The table lists the band gaps of 8 crystals that contain tin, calculated with PBE in Elk. Geometries were taken from a prior relaxation with PBEsol. The column for mean atomic mass is derived from the formula alone.

| crystal | band gap (eV) | mean atomic mass (u) |
|---|---|---|
| Sn2O (CdI2 type) | 0.00 | 84 |
| GeSnO3 (cubic perovskite) | 1.79 | 48 |
| Si4GeSn (I-4m2) | 0.26 | 51 |
| HfSnO4 (Cmmm) | 2.41 | 60 |
| BaSnSO2 (P4/mmm) | 0.00 | 64 |
| GeSn2C (P-4m2) | 0.00 | 81 |
| Ge7Sn (P3m1) | 0.00 | 78 |
| CaZrSnPbO6 (F-43m) | 3.32 | 55 |

Across the table, the band gap largely falls as the mean atomic mass rises. HfSnO4 and Si4GeSn do not follow this: HfSnO4 has the higher mean atomic mass (60 u against 51 u), but its band gap is larger (2.41 eV against 0.26 eV). CaZrSnPbO6 and GeSnO3 also depart from the trend. The mean atomic mass of CaZrSnPbO6 is higher, 55 u compared with 48 u, but its band gap of 3.32 eV is larger than the 1.79 eV of GeSnO3.